We calculate the mean nearest-neighbour distance, formation energy and density of 7 crystals of three elements with rev-vdW-DF2, running CP2K 2026.2, and collect the results in this table. The mean atomic mass does not come from the calculations. It follows directly from the formula.

| crystal | structure | mean atomic mass (u) | mean nearest-neighbour distance (Å) | formation energy (eV/atom) | density (g/cm³) |
|---|---|---|---|---|---|
| Si4GeC3 | Amm2 | 28 | 1.967 | 0.2090 | 3.6 |
| ZrHfCl8 | P-1 | 55 | 2.389 | -2.0431 | 3.4 |
| HfTiS4 | P2/m | 59 | 2.454 | -1.6505 | 4.9 |
| Ga3SbAs2 | Imm2 | 80 | 2.519 | -0.2341 | 5.1 |
| ZnCdSe2 | P3m1 | 84 | 2.536 | -0.6038 | 5.3 |
| Mo4Te5S3 | P3m1 | 93 | 2.597 | -0.4539 | 6.8 |
| In2TeS | Ima2 | 97 | 2.843 | -0.4184 | 5.4 |

The density varies without any clear dependence on the formation energy. The formation energy ranges from -2.0431 eV/atom for ZrHfCl8 to 0.2090 eV/atom for Si4GeC3.